**Crystals that contain bismuth: band gaps**

For 7 crystals that contain bismuth, the band gaps given below were obtained from LDA calculations carried out in Quantum ESPRESSO 7.5. The calculations were performed on structures relaxed beforehand with r2SCAN+D3(BJ). Unlike the other columns, the mean atomic mass is determined by the formula alone and was not calculated.

\begin{tabular}{lrrr}
\hline
crystal & structure & band gap (eV) & mean atomic mass (u) \\
\hline
BiClO & P4/nmm & 2.5 & 86.81 \\
Bi2S3 & R-3m & 0.6 & 102.83 \\
Bi5SbTe4S5 & Cm & 0.3 & 122.49 \\
Bi4Te3O3 & R3m & 0.4 & 126.67 \\
Bi4Te3S3 & R3m & 0.4 & 131.49 \\
BiSbTe3 & R3m & 0.2 & 142.71 \\
Bi5SbTe9 & Cm & 0.3 & 154.34 \\
\hline
\end{tabular}

A higher mean atomic mass is, for most entries, accompanied by a smaller band gap. Bi4Te3S3 and Bi5SbTe4S5 run counter to this tendency. With 131.49 u, Bi4Te3S3 has a higher mean atomic mass than Bi5SbTe4S5 with 122.49 u, but a larger band gap: 0.4 eV compared with 0.3 eV. Separating the 3 crystals that contain antimony from the others gives mean band gaps of 0.3 eV and 1.0 eV, respectively.